Calculated c-axis Drude plasma energy, c-axis product of resistivity and mean free path and density of states near the Fermi level of crystals of space group I4/mmm

The table lists the c-axis Drude plasma energy, c-axis product of resistivity and mean free path and density of states near the Fermi level of 12 crystals of space group I4/mmm, as calculated with PBEsol in Quantum ESPRESSO. The mean atomic mass listed in the table is obtained from the formula alone.

| crystal | c-axis Drude plasma energy (eV) | c-axis product of resistivity and mean free path (×10⁻¹⁶ Ω m²) | mean atomic mass (u) | DOS within 0.2 eV of the Fermi level (states/eV per atom) |
|---|---|---|---|---|
| TiW2 | 4.70 | 11.81 | 138.5 | 0.938 |
| Ta2CuRh | 6.08 | 7.75 | 132.1 | 0.805 |
| TaMo2 | 6.81 | 9.41 | 124.3 | 0.420 |
| NbPd3 | 3.69 | 17.99 | 103.0 | 0.465 |
| LaRu2Ge2 | 5.53 | 9.48 | 97.3 | 0.461 |
| ZrGa3 | 4.81 | 16.12 | 75.1 | 0.275 |
| AlTc2 | 4.33 | 12.89 | 73.7 | 0.537 |
| TiGa3 | 4.33 | 15.14 | 64.3 | 0.355 |
| BaNi2P2 | 3.77 | 19.31 | 63.3 | 0.726 |
| YNi2P2 | 4.54 | 12.86 | 53.6 | 0.298 |
| TiAl2Mo | 5.99 | 7.99 | 49.4 | 0.591 |
| Cu2PdH2 | 5.33 | 17.24 | 47.1 | 0.234 |

Among the crystals listed, BaNi2P2 has the largest c-axis product of resistivity and mean free path, at 19.31 ×10⁻¹⁶ Ω m², and Ta2CuRh the smallest, at 7.75 ×10⁻¹⁶ Ω m². In most cases, the c-axis product of resistivity and mean free path is smaller where the c-axis Drude plasma energy is higher. The tendency is not followed by Cu2PdH2 and AlTc2. Although the c-axis Drude plasma energy of Cu2PdH2 is higher (5.33 eV against 4.33 eV), its c-axis product of resistivity and mean free path is larger than that of AlTc2 (17.24 ×10⁻¹⁶ Ω m² against 12.89 ×10⁻¹⁶ Ω m²). Likewise, ZrGa3 is found to have a higher c-axis Drude plasma energy than YNi2P2, 4.81 eV as opposed to 4.54 eV, while its c-axis product of resistivity and mean free path is nevertheless larger, with 16.12 ×10⁻¹⁶ Ω m² for ZrGa3 and 12.86 ×10⁻¹⁶ Ω m² for YNi2P2.